optB86b-vdW calculations in VASP supplied the mean nearest-neighbour distance, formation energy and density of states near the Fermi level of the 10 crystals that contain tungsten in the following table. The column of mean atomic mass derives from the formula alone, not from the calculations.

```
crystal           mean nearest-neighbour distance (Å)  formation energy (eV/atom)  DOS within 0.2 eV of the Fermi level (states/eV per atom)  mean atomic mass (u)
Nb3W5 (Im-3m)                                    2.78                     −0.0674                                                       0.45                149.74
NbWTe4 (P-6m2)                                   2.77                     −0.2346                                                       0.59                131.19
Ti4AlW2Sn (R-3m)                                 2.72                     −0.2299                                                       0.49                 88.11
ReW (CsCl type)                                  2.72                      0.0993                                                       0.89                185.03
TiWSi4 (F222)                                    2.51                     −0.4180                                                       0.33                 57.34
AlCoCuW (P4mm)                                   2.47                      0.0344                                                       0.59                 83.33
NbWS4 (P-6m2)                                    2.45                     −1.0732                                                       0.43                 67.50
Ta2W3C5 (P-6m2)                                  2.21                     −0.2566                                                       0.43                 97.35
NbW2CN2 (P3m1)                                   2.18                     −0.5891                                                       0.33                 83.44
V2W3C5 (P-6m2)                                   2.16                     −0.2124                                                       0.55                 71.35
```

On the whole, the formation energy is higher where the density of states near the Fermi level is higher. A departure from this is found for NbWTe4 and Nb3W5. Although the density of states near the Fermi level of NbWTe4 is higher (0.59 states/eV per atom versus 0.45 states/eV per atom), its formation energy is lower (−0.2346 eV/atom versus −0.0674 eV/atom).